This table covers 13 point defects in crystals that contain silicon. Its columns give the outward shift of the neighbours, maximum shift of a host atom, defect formation energy and maximum gap near the Fermi level, computed with PBEsol using the unnamed plane-wave code.

| crystal | crystal structure | defect | mean outward shift of neighbours (Å) | max. shift of a host atom (Å) | defect formation energy (eV) | max. gap near the Fermi level (eV) |
|---|---|---|---|---|---|---|
| HfSiC2 | Cm | Hf-on-Si antisite (site 3 of 4), cell of 32 atoms | 0.180 | 0.281 | -0.515 | 0.608 |
| Si2N2O | Cmc2_1 | Si vacancy, cell of 29 atoms | 0.087 | 0.237 | 13.288 | 4.205 |
| Si2GeN4 | P1 | Si vacancy (site 8 of 8), cell of 27 atoms | 0.084 | 0.252 | 11.952 | 2.442 |
| MgSiO3 | R3c | Si-on-Mg antisite, cell of 40 atoms | 0.053 | 0.186 | 5.531 | 2.994 |
| SiGe4SnN8 | R3m | N vacancy (next to 2 Ge, 1 Si and 1 Sn), cell of 27 atoms | -0.008 | 0.388 | 2.369 | 0.414 |
| Ti2Pt2SiGe | R3m | Ge-on-Ti antisite (site 1 of 2), cell of 24 atoms | -0.018 | 0.039 | 2.194 | 0.346 |
| Al2Ga2SiO8 | C2/m | O vacancy (next to 1 Al and 2 Si), cell of 38 atoms | -0.057 | 0.285 | 6.011 | 2.558 |
| SiGeO4 | Pmn2_1 | Si-on-Ge antisite, cell of 48 atoms | -0.074 | 0.086 | -3.112 | 2.957 |
| SiGe5N8 | Cc | Si-on-Ge antisite (site 1 of 5), cell of 28 atoms | -0.083 | 0.106 | -2.307 | 2.713 |
| SiO2 | Ima2 | Si vacancy, cell of 35 atoms | -0.138 | 0.548 | 16.360 | 3.801 |
| In2SiGeO7 | Cm | O vacancy (site 4 of 5), cell of 32 atoms | -0.141 | 0.192 | 5.196 | 1.488 |
| ThSiO4 | I4_1/amd | O vacancy, cell of 35 atoms | -0.195 | 0.204 | 5.950 | 2.851 |
| Si4SnC5 | R3m | C-on-Si antisite (site 2 of 4), cell of 30 atoms | -0.223 | 0.232 | 4.165 | 0.353 |

In the table, the Hf-on-Si antisite in HfSiC2 has the largest outward shift of the neighbours. That value is 0.180 Å. At the other end sits the C-on-Si antisite in Si4SnC5, with -0.223 Å. Put the maximum shift of a host atom next to the outward shift of the neighbours. No clear pattern shows up in this set. The maximum shift of a host atom of the Hf-on-Si antisite in HfSiC2 is 0.281 Å. That of the O vacancy in Al2Ga2SiO8 is 0.285 Å, nearly the same. But their outward shift of the neighbours values, 0.180 Å and -0.057 Å, are clearly apart.

These are neutral defects. Their energies count atoms as exchanged with the pure elements.